# Calculated band gap and surface energy across films that contain arsenic

For 9 films that contain arsenic, the table gives the band gap and surface energy that VASP 6.6.1 yields at the PBE level.

| crystal | crystal structure | film | band gap (eV) | surface energy (J/m²) |
|---|---|---|---|---|
| GeAs(100) | I4mm | 9.3 Å | 0.0 | 0.527 |
| GaInSbAs(010) | Pmm2 | 6.6 Å | 0.0 | 0.444 |
| TiAs(11-20) | P6_3/mmc | 9.1 Å | 0.0 | 1.369 |
| CoAuAs2(10-10) | P-3m1 | 10.0 Å | 0.0 | 0.521 |
| Ba2AlAs(010) | Amm2 | 10.2 Å | 0.0 | 0.600 |
| Al2GaAs3(100) | I-4m2 | 6.1 Å | 0.3 | 0.706 |
| Al3AsP2(100) | Pmn2_1 | 9.9 Å | 1.0 | 0.819 |
| GaIn2As3(100) | Imm2 | 4.3 Å | 1.5 | 0.371 |
| Ga2AsP(100) | Pmn2_1 | 7.9 Å | 1.6 | 0.536 |

The surface energy reaches its maximum for TiAs(11-20) (1.369 J/m²) and its minimum for GaIn2As3(100) (0.371 J/m²). Across the table, the surface energy gives no clear guide to the band gap. Despite a similar surface energy, 0.527 J/m² for GeAs(100) and 0.536 J/m² for Ga2AsP(100), the two differ clearly in the band gap: 0.0 eV against 1.6 eV.